The table below lists the maximum gap near the Fermi level and change in volume per atom of 12 point defects in crystals that contain tungsten, all calculated with r2SCAN in the unnamed plane-wave code.

| crystal | crystal structure | defect | max. gap near the Fermi level (eV) | change in volume (%) |
|---|---|---|---|---|
| WMoO6 | P4mm | 8.33% H | 0.70 | −0.56 |
| W3MoO12 | P4 | Nb-doped, cell of 32 atoms | 0.37 | 4.74 |
| AlWO4 | C2/m | B-doped, cell of 36 atoms | 0.61 | 2.27 |
| MgWO4 | P2/c | Ag-doped, cell of 24 atoms | 2.08 | 3.51 |
| GaCuW2O8 | P2 | 6.25% N | 0.85 | 0.13 |
| WO3 | P4/nmm | Ti-doped, cell of 32 atoms | 1.44 | 0.06 |
| CaWO4 | I4_1/a | 25% Mg | 4.34 | −4.13 |
| MgZnW2O8 | P2 | V-doped, cell of 48 atoms | 2.95 | −0.68 |
| WPb2O5 | C2/m | Ta-doped, cell of 32 atoms | 3.27 | −2.93 |
| WSnO5 | Cm | Hf-doped, cell of 42 atoms | 2.49 | −0.15 |
| ZnWO4 | P2/c | P-doped, cell of 24 atoms | 1.24 | 17.90 |
| SrWO4 | I4_1/a | Sc-doped, cell of 24 atoms | 3.44 | −8.62 |

Crystals with a larger change in volume per atom mostly have a smaller maximum gap near the Fermi level, though not in every case. It doesn't hold for Ag-doped MgWO4 and WMoO6 with 8.33% H. With 3.51 % against −0.56 %, Ag-doped MgWO4 has the larger change in volume per atom of the two, yet its maximum gap near the Fermi level (2.08 eV) is larger than that of WMoO6 with 8.33% H (0.70 eV). Of all the crystals listed, CaWO4 with 25% Mg has the largest maximum gap near the Fermi level and Nb-doped W3MoO12 the smallest maximum gap near the Fermi level: 4.34 eV and 0.37 eV, respectively.